The following table gives surface energy and mean nearest-neighbour distance for 17 films that contain germanium. The values were obtained with PET-OMat-S, as implemented in UPET.

| crystal | crystal structure | film | surface energy (J/m²) | mean nearest-neighbour distance (Å) |
|---|---|---|---|---|
| MoSiGe(100) | I4mm | 6.6 Å | 2.1 | 2.58 |
| FeNiGe2(010) | Pmn2_1 | 5.5 Å | 1.8 | 2.42 |
| TiMnRhGe(110) | F-43m | 6.3 Å | 1.8 | 2.53 |
| SrRh2Ge2(101) | I4/mmm | 3.9 Å | 1.1 | 2.54 |
| Ge4Se5S3(100) | C2 | 15.3 Å | 0.3 | 2.31 |
| GeSe2(100) | Fdd2 | 12.7 Å | 0.3 | 2.37 |
| Si3GeC4(010) | Cm | 5.7 Å | 1.1 | 1.72 |
| Mn2FeGe(100) | Ama2 | 4.2 Å | 1.6 | 2.49 |
| LaCu2Ge2(100) | I4/mmm | 4.2 Å | 1.2 | 2.56 |
| GeO2(100) | P4_2/mnm | 11.1 Å | 0.8 | 1.88 |
| RhGe(001) | Pnma | 12.9 Å | 1.4 | 2.47 |
| GeC(001) | rock salt | 19.5 Å | 0.7 | 2.16 |
| Co2NiSiGe(11-20) | P-6m2 | 3.8 Å | 1.5 | 2.31 |
| Sr2LiGe3(010) | Pnnm | 11.7 Å | 0.3 | 2.82 |
| SiGeSn2(010) | Fmm2 | 5.3 Å | 0.3 | 2.73 |
| MgNi2AgGe2(100) | Pmn2_1 | 4.0 Å | 0.9 | 2.43 |
| CdGeN2(11-20) | P3m1 | 8.2 Å | 0.5 | 1.93 |

Among these crystals, the mean nearest-neighbour distance is largest for Sr2LiGe3(010), at 2.82 Å, and smallest for Si3GeC4(010), at 1.72 Å. Within this set, knowing the surface energy of a crystal says little about its mean nearest-neighbour distance.